The table below lists the formation energy and elastic constant C13 of 10 crystals that contain oxygen, calculated with SevenNet-l3i5 in SevenNet.

| crystal | structure | formation energy (eV/atom) | C13 (GPa) |
|---|---|---|---|
| Lu4Ti3O12 | R-3 | -3.3501 | 100.37 |
| Li2TaNbO6 | R-3 | -2.5739 | 97.71 |
| LiAg2AsO4 | I-42m | -0.9822 | 30.27 |
| BaSrTa2O6 | P4/mmm | -2.8668 | 99.85 |
| Ba3TiSn2O9 | P-3m1 | -2.4923 | 82.22 |
| Ba3Zr2Nb2O12 | R-3m | -2.9825 | 108.54 |
| CsAg3O2 | P-3m1 | -0.4079 | 11.58 |
| LaTiAl2O6 | P-3m1 | -2.8889 | 165.78 |
| LaAl2BiO6 | P4/mmm | -2.6637 | 148.94 |
| TiIn3O6 | R3 | -1.8608 | 92.15 |

Of the crystals listed, CsAg3O2 has the highest formation energy, at -0.4079 eV/atom, and Lu4Ti3O12 has the lowest, at -3.3501 eV/atom. As a rule, though with some exceptions, the formation energy is lower for crystals whose elastic constant C13 is higher. The tendency does not hold for LaTiAl2O6 and Lu4Ti3O12: LaTiAl2O6 has the higher elastic constant C13 of the two, 165.78 GPa against 100.37 GPa, but its formation energy, -2.8889 eV/atom, is higher than that of Lu4Ti3O12, -3.3501 eV/atom.